Table of longitudinal speed of sound, density and minimum optical phonon frequency for crystals that contain titanium

This table gives calculated longitudinal speed of sound, density and minimum optical phonon frequency for 11 crystals that contain titanium. The method is PET-OMAD-S, and the calculations were done in UPET.

| crystal | longitudinal speed of sound (km/s) | density (g/cm³) | min. optical phonon at Γ (cm⁻¹) |
|---|---|---|---|
| Ti3Al3C5 (P6_3/mmc) | 9.915 | 4.077 | 73 |
| Ti3VC2N2 (R3m) | 9.352 | 5.494 | 153 |
| Zr3Ti2VC6 (C2/m) | 8.648 | 6.160 | 183 |
| Ti2PN (R-3m) | 8.139 | 4.890 | 223 |
| Ti2O3 (R-3c) | 7.924 | 4.699 | 186 |
| Hf2TiC3 (P-3m1) | 6.532 | 10.631 | 116 |
| ZrHf3Ti2N6 (Pm) | 6.521 | 10.343 | 119 |
| TiAlNi2 (Heusler) | 6.233 | 6.450 | 115 |
| TiNbMo2 (P2/m) | 5.361 | 8.722 | 156 |
| TiW4 (R-3m) | 4.735 | 16.667 | 151 |
| TiTaMo2 (P4/mmm) | 4.532 | 11.029 | 114 |

Ti3Al3C5 has the highest longitudinal speed of sound in the table, 9.915 km/s. The lowest longitudinal speed of sound belongs to TiTaMo2, at 4.532 km/s. Crystals with a higher longitudinal speed of sound tend to have a lower density.

Compare Ti3VC2N2 with Ti2O3. With 9.352 km/s against 7.924 km/s, Ti3VC2N2 has the higher longitudinal speed of sound. Its density, however, is higher, at 5.494 g/cm³ against 4.699 g/cm³. Of the crystals listed, 4 contain carbon. Their mean longitudinal speed of sound is 8.612 km/s, while the remaining crystals average 6.206 km/s.